### Point defects in crystals that contain palladium: computed outward shift of the neighbours, maximum shift of a host atom and defect formation energy

Calculations with PBEsol in VASP were carried out for 13 point defects in crystals that contain palladium, and the resulting outward shift of the neighbours, maximum shift of a host atom and defect formation energy are collected in the table.

```
crystal	crystal structure	defect	mean outward shift of neighbours (Å)	max. shift of a host atom (Å)	defect formation energy (eV)
PdPt3Si2	Amm2	Pd-on-Pt antisite (site 1 of 4), cell of 36 atoms	-0.01	0.0	-0.1
Ag6AuPd	P4/mmm	Au-on-Pd antisite, cell of 32 atoms	0.02	0.0	0.1
Cu3Pd	P4/mmm	Pd-on-Cu antisite (site 2 of 2), −2% biaxial strain in the (001) plane, cell of 32 atoms	0.03	0.1	0.2
LuPd3	Cu3Au type	Pd-on-Lu antisite, cell of 32 atoms	-0.05	0.1	0.5
ZnAl6Pd	Pmmm	Al vacancy (site 1 of 3), cell of 31 atoms	-0.03	0.1	1.0
Ag2AuPd	Pmm2	Ag vacancy (next to 6 Ag, 2 Au and 4 Pd), cell of 31 atoms	-0.03	0.1	1.1
PdSbSe	P2_13	Pd-on-Se antisite, cell of 24 atoms	-0.05	0.5	1.3
LaAl3Pd2	P6/mmm	Al vacancy, cell of 35 atoms	-0.03	0.0	2.1
Mg3Cu8Pd	P-4m2	Mg vacancy (next to 12 Cu, 2 Mg and 2 Pd), cell of 23 atoms	-0.02	0.2	2.3
PdPtSi	Amm2	Pd-on-Si antisite (next to 4 Pd and 5 Pt), cell of 36 atoms	0.13	0.2	2.8
CoPdO2	R-3m	Co vacancy, cell of 27 atoms	0.09	0.1	3.0
LaZnPd2	P6_3/mmc	La vacancy, cell of 31 atoms	-0.07	0.4	4.0
Pd2Si	P-62m	Pd-on-Si antisite (site 2 of 2), cell of 27 atoms	0.12	0.3	5.4
```

The largest outward shift of the neighbours in the table is found for the Pd-on-Si antisite in PdPtSi (0.13 Å), and the smallest outward shift of the neighbours for the La vacancy in LaZnPd2 (-0.07 Å). The values of maximum shift of a host atom show no clear dependence on outward shift of the neighbours here. Averaged over the 3 crystals that contain silicon, the outward shift of the neighbours comes to 0.08 Å, while the other crystals give a mean of -0.01 Å.